Results for crystals of space group Cmc2_1: bulk modulus, Young's modulus and formation energy

Using MACE-MPA-0+D3(BJ) in MACE 0.3.16, we calculate the bulk modulus, Young's modulus and formation energy for each of 15 crystals of space group Cmc2_1. The table shows the values.

```
crystal    bulk modulus (GPa)  Young's modulus (GPa)  formation energy (eV/atom)
Hf2GeN2O3              137.01                  173.0                      −2.189
MgZnCdO3               111.97                   80.0                      −1.851
Si2N2O                 100.42                  209.0                      −1.806
Ge2N2O                  85.48                  129.1                      −0.694
In3As2P                 62.74                   65.8                      −0.195
GeSb2O5                 58.68                   72.3                      −1.627
Zn3Te2S                 56.18                   55.9                      −0.530
Mg2CdSeS2               52.83                   41.4                      −1.169
In3SbAs2                51.22                   51.0                      −0.136
Zn2CdTe3                48.72                   45.9                      −0.373
Li2GeS3                 39.56                   41.5                      −1.003
Na2GeS3                 33.46                   30.9                      −0.927
Ti2N2O                  30.34                   55.9                      −1.860
Li2AgI3                 20.66                   10.7                      −1.116
RbKS3                   19.86                   25.6                      −0.959
```

In most cases, a higher Young's modulus goes with a higher bulk modulus. Ti2N2O and Mg2CdSeS2 go against this tendency. The Young's modulus of Ti2N2O is higher (55.9 GPa against 41.4 GPa), yet its bulk modulus is lower (30.34 GPa against 52.83 GPa). The 6 crystals that contain oxygen have a mean bulk modulus of 87.32 GPa, the others one of 42.80 GPa.